This table gives 9 crystals that contain niobium with their maximum lasting d-shell moment and quasiparticle mass enhancement, calculated in w2dynamics with PBEsol+DMFT. Relaxation of the structures was done earlier, with r2SCAN. DMFT describes the paramagnet at 600 K.

| crystal | structure | max. lasting moment of a d shell (μB) | mass enhancement |
|---|---|---|---|
| NbRuO4 | Pmn2_1 | 0.35 | 1.521 |
| Ba2NbO4 | I4/mmm | 0.38 | 1.399 |
| NbAg | CsCl type | 0.25 | 1.208 |
| Nb3Cu4 | I4/mmm | 0.18 | 1.156 |
| Nb4Al3 | P6/mmm | 0.18 | 1.132 |
| NbAu2 | P6/mmm | 0.08 | 1.116 |
| NbMoB4 | P6/mmm | 0.14 | 1.093 |
| NbB2 | P6/mmm | 0.07 | 1.063 |
| TaNbN2 | Pmm2 | 0.05 | 1.040 |

On the whole, maximum lasting d-shell moment follows quasiparticle mass enhancement: the larger the quasiparticle mass enhancement, the larger the maximum lasting d-shell moment, with exceptions. One exception: the quasiparticle mass enhancement of NbRuO4 is larger than that of Ba2NbO4, 1.521 against 1.399, yet its maximum lasting d-shell moment, 0.35 μB, is smaller than 0.38 μB. The quasiparticle mass enhancement of NbRuO4, 1.521, is the largest in the table. That of TaNbN2, 1.040, is the smallest.